For 9 crystals of space group I4/mcm, volume per atom and formation energy were calculated with PBE, using VASP. The results are collected below. Mean atomic mass follows from the formula alone and is not a result of the calculations.

| crystal | volume per atom (Å³) | formation energy (eV/atom) | mean atomic mass (u) |
|---|---|---|---|
| NaO3 | 12.8 | -0.538 | 17.75 |
| RbO3 | 20.0 | -0.599 | 33.37 |
| MnFe4GeB2 | 10.2 | -0.252 | 46.57 |
| Ti5CoSb2 | 17.4 | -0.453 | 67.72 |
| BaPr2FeS5 | 23.6 | -1.975 | 70.59 |
| TmCo9Sn4 | 15.1 | -0.021 | 83.87 |
| CuRh2 | 13.9 | 0.283 | 89.79 |
| La5Si3 | 27.9 | -0.609 | 97.35 |
| Dy4VGe3 | 21.8 | -0.647 | 114.85 |

For most crystals, the higher the formation energy, the smaller the volume per atom. TmCo9Sn4 and NaO3 go against this. TmCo9Sn4 has the higher formation energy (-0.021 eV/atom against -0.538 eV/atom), yet its volume per atom, 15.1 Å³, is larger than that of NaO3, 12.8 Å³. The tendency likewise fails for CuRh2 and MnFe4GeB2. With 0.283 eV/atom against -0.252 eV/atom, CuRh2 has the higher formation energy, while its volume per atom (13.9 Å³) is larger than that of MnFe4GeB2 (10.2 Å³). RbO3 and La5Si3 nearly match in formation energy (-0.599 eV/atom and -0.609 eV/atom), whereas their volumes per atom stand clearly apart at 20.0 Å³ and 27.9 Å³. The formation energy ranges from -1.975 eV/atom for BaPr2FeS5 to 0.283 eV/atom for CuRh2.